**Computed effective electron mass, formation energy and minimum direct gap for crystals of space group P-6m2 that contain oxygen**

The effective electron mass, formation energy and minimum direct gap of 9 crystals of space group P-6m2 that contain oxygen are listed in the table below. All values were calculated with PBE in VASP 6.6.1.

| crystal | electron mass (mₑ) | formation energy (eV/atom) | minimum direct gap (eV) |
|---|---|---|---|
| La2ScGaO6 | 0.6 | -3.05 | 3.14 |
| ScAlAg2O4 | 0.5 | -2.08 | 2.09 |
| MgZnO2 | 0.2 | -2.03 | 1.90 |
| Al2CuAgO4 | 0.6 | -2.03 | 1.82 |
| AlGaIn2O6 | 0.2 | -1.99 | 1.92 |
| SiCO4 | 0.6 | -1.64 | 5.63 |
| Na2CdSnO4 | 0.1 | -1.36 | 0.55 |
| GaInAg2O4 | 0.3 | -1.11 | 0.99 |
| KZn4PO3 | 0.1 | -0.93 | 0.48 |

The largest minimum direct gap in the table is found for SiCO4 (5.63 eV), and the smallest minimum direct gap for KZn4PO3 (0.48 eV). In most cases, the effective electron mass is larger where the minimum direct gap is larger. The tendency does not hold for ScAlAg2O4 and Al2CuAgO4. With a minimum direct gap of 2.09 eV, ScAlAg2O4 exceeds Al2CuAgO4 (1.82 eV), but its effective electron mass, 0.5 mₑ, is smaller than that of Al2CuAgO4, 0.6 mₑ.